I run WC calculations in SIESTA for 11 crystals of space group P-4m2, and the table shows the resulting band gaps. These values use structures that I first relax with PBEsol. Unlike the other columns, the mean atomic mass follows directly from the formula.

| crystal | band gap (eV) | mean atomic mass (u) |
|---|---|---|
| NbAlO4 | 2.16 | 30.6 |
| TaAlO4 | 2.96 | 45.3 |
| HfVO4 | 0.00 | 48.9 |
| LaNbO4 | 1.31 | 49.3 |
| LuNbO4 | 1.32 | 55.3 |
| CdZnS2 | 1.57 | 60.5 |
| Al3Ga3Ag2 | 0.00 | 63.2 |
| TaVCu6Se8 | 0.95 | 77.8 |
| AlIn5As6 | 0.00 | 87.6 |
| AlIn5Sb6 | 0.00 | 111.0 |
| La2MnCoPb2 | 0.00 | 134.3 |

The crystals that contain oxygen (5 of them) have a mean band gap of 1.55 eV, the others one of 0.42 eV. Crystals with a larger band gap mostly have a lower mean atomic mass, though not without exception. Against this tendency, CdZnS2 has a larger band gap than HfVO4 (1.57 eV against 0.00 eV) and yet a higher mean atomic mass (60.5 u against 48.9 u).